The table lists mean nearest-neighbour distance and density for 15 crystals that contain arsenic. All values were calculated with PBEsol in the unnamed code.

```
crystal             mean nearest-neighbour distance (Å)  density (g/cm³)
ThAs (CsCl type)                                   3.12           10.898
BeGeAs2 (R3m)                                      2.29            4.905
Al3Sb5As4P4 (P1)                                   2.50            4.750
Al3Ga2AsP4 (R3m)                                   2.37            3.348
Ga3AlAs4 (Cm)                                      2.45            4.898
LiAsSe2 (R-3m)                                     2.70            5.002
CuPtAsS2 (Cmc2_1)                                  2.28            7.706
Al5In2Sb4AsP2 (Cm)                                 2.52            4.383
AlGa4As4P (Cm)                                     2.41            4.770
AlGa3SbAsP2 (Aem2)                                 2.41            4.524
InSbAsP (Pmm2)                                     2.71            6.356
B2SbAs (Pmm2)                                      2.14            5.801
GaAlAs2 (P4/mmm)                                   2.64            5.572
Ta5Sb2As2 (C2/m)                                   2.67           12.597
Zn2AsH (P4/mmm)                                    2.14            6.172
```

There is no clear pattern between the mean nearest-neighbour distance and the density in this data. LiAsSe2 and Ta5Sb2As2 match closely in mean nearest-neighbour distance (2.70 Å, 2.67 Å). They part clearly in density (5.002 g/cm³, 12.597 g/cm³).